Calculations with PBE in CP2K gave the volume per atom, bulk modulus and Young's modulus of 6 crystals that contain yttrium. These values are collected in the table.

<table>
<tr><th>crystal</th><th>volume per atom (Å³)</th><th>bulk modulus (GPa)</th><th>Young's modulus (GPa)</th></tr>
<tr><td>YScN2 (P3m1)</td><td>15.70</td><td>128.6</td><td>130.6</td></tr>
<tr><td>YN (P6_3/mmc)</td><td>17.30</td><td>129.7</td><td>137.9</td></tr>
<tr><td>YInCu2 (Heusler)</td><td>18.56</td><td>84.3</td><td>95.9</td></tr>
<tr><td>LiYS2 (R-3m)</td><td>20.48</td><td>48.2</td><td>74.4</td></tr>
<tr><td>YAlIn2 (P4/mmm)</td><td>23.34</td><td>58.5</td><td>78.9</td></tr>
<tr><td>YP (P6_3/mmc)</td><td>27.98</td><td>67.0</td><td>55.5</td></tr>
</table>

In volume per atom, YP leads the table with 27.98 Å³. YScN2 comes last with 15.70 Å³. The volume per atom tends to fall as the Young's modulus rises. It is mostly smaller where the Young's modulus is higher. YN and YScN2 break the tendency. With 137.9 GPa, the Young's modulus of YN is higher than the 130.6 GPa of YScN2. Its volume per atom, 17.30 Å³, is larger than the 15.70 Å³ of YScN2.